### Calculated density and volume per atom of crystals that contain zinc

The 7 crystals that contain zinc in the table were treated with r2SCAN in VASP, and their density and volume per atom are given as calculated.

<table>
<tr><th>crystal</th><th>density (g/cm³)</th><th>volume per atom (Å³)</th></tr>
<tr><td>LaZn3Pb2 (P6/mmm)</td><td>8.634</td><td>24.0</td></tr>
<tr><td>Mg3Zn4O7 (Cm)</td><td>4.476</td><td>11.8</td></tr>
<tr><td>CaZn2As2 (P-3m1)</td><td>5.102</td><td>20.9</td></tr>
<tr><td>ZnAl2GeO6 (P-6m2)</td><td>4.604</td><td>10.4</td></tr>
<tr><td>ZnCdIN (R3m)</td><td>6.957</td><td>19.0</td></tr>
<tr><td>Ba2ZnWS6 (Fm-3m)</td><td>5.223</td><td>22.8</td></tr>
<tr><td>Mg3ZnCd4O8 (P1)</td><td>5.340</td><td>13.9</td></tr>
</table>

LaZn3Pb2 has the largest volume per atom in the table, at 24.0 Å³, and ZnAl2GeO6 the smallest, at 10.4 Å³. Ordered by density, the crystals fall roughly into the same order of volume per atom. One departure from this trend concerns ZnCdIN and Ba2ZnWS6. Although the density of ZnCdIN is higher (6.957 g/cm³ versus 5.223 g/cm³), its volume per atom is smaller (19.0 Å³ versus 22.8 Å³). Density follows directly from two quantities: the mean atomic mass and the volume per atom. Their ratio, in u per Å³, times 1.6605 gives g/cm³. The 3 crystals that contain oxygen have a mean volume per atom of 12.0 Å³, the others one of 21.7 Å³.